**Crystals of space group Pm: volume per atom and effective electron mass**

For 10 crystals of space group Pm, the table gives the volume per atom and effective electron mass that GPAW yields at the r2SCAN+D3(BJ) level.

| crystal | volume per atom (Å³) | electron mass (mₑ) |
|---|---|---|
| Mo2SeS3 | 18.4 | 0.7 |
| GaIn3S4 | 24.9 | 0.2 |
| GaIn3TeSe3 | 29.5 | 0.1 |
| Al7GaTe3Se3S2 | 26.3 | 0.6 |
| ZrPtSe2S2 | 21.9 | 0.4 |
| AlGa2In5Te3Se5 | 30.0 | 0.1 |
| Be4IBr6Cl | 27.1 | 0.5 |
| GaIn3Te4 | 34.1 | 0.1 |
| W3MoTe4S4 | 22.1 | 0.5 |
| Al5Ga3Te3Se3S2 | 26.2 | 0.5 |

Where the effective electron mass is larger, the volume per atom is usually smaller. Al7GaTe3Se3S2 and ZrPtSe2S2 run against this tendency: Al7GaTe3Se3S2 has the larger effective electron mass of the two (0.6 mₑ against 0.4 mₑ), yet its volume per atom, 26.3 Å³, is larger than that of ZrPtSe2S2, 21.9 Å³. At 34.1 Å³, the volume per atom of GaIn3Te4 exceeds that of every other crystal here, and at 18.4 Å³, the volume per atom of Mo2SeS3 falls below all the rest. The 6 crystals that contain sulfur have a mean volume per atom of 23.3 Å³, the others one of 30.2 Å³.

These results leave open whether all of the crystals can be made. Several exist only on paper.